### Calculated band gap, volume per atom and effective electron mass of crystals that contain oxygen

We start with 11 crystals that contain oxygen. Their band gap, volume per atom and effective electron mass were calculated with r2SCAN in VASP, and the table shows the results.

```
crystal,structure,band gap (eV),volume per atom (Å³),electron mass (mₑ)
Si2GeSnO8,C2/m,3.449,9.2,0.33
MgBe3O4,I-42m,6.681,8.0,0.48
LaLuAl2O6,Fm-3m,3.789,10.3,0.50
BaSrScTaO6,F-43m,3.626,13.7,0.58
ZrHf4GeO12,I222,5.000,22.7,0.61
NaBrO3,R3m,3.877,15.7,0.63
Ba2SrHfTi2O9,Cmmm,2.567,13.1,0.75
Ba3ZrTi2O9,Pmm2,2.572,13.7,0.81
VInO4,I4_1/a,2.022,11.0,1.15
TiSiGe2O8,Pmmn,2.179,9.2,1.17
V2WMoO10,P-4,0.793,13.3,1.37
```

Of all the crystals in the table, V2WMoO10 has the largest effective electron mass, at 1.37 mₑ, and Si2GeSnO8 the smallest effective electron mass, at 0.33 mₑ. Crystals with a larger effective electron mass tend to have a smaller band gap, although the trend is not strict. One exception is worth pointing out: ZrHf4GeO12 has a larger effective electron mass than Si2GeSnO8 (0.61 mₑ against 0.33 mₑ), but its band gap is larger, 5.000 eV compared with 3.449 eV.

Calculations of this kind do not tell us whether all of these crystals can actually be made, and some of them exist only on paper.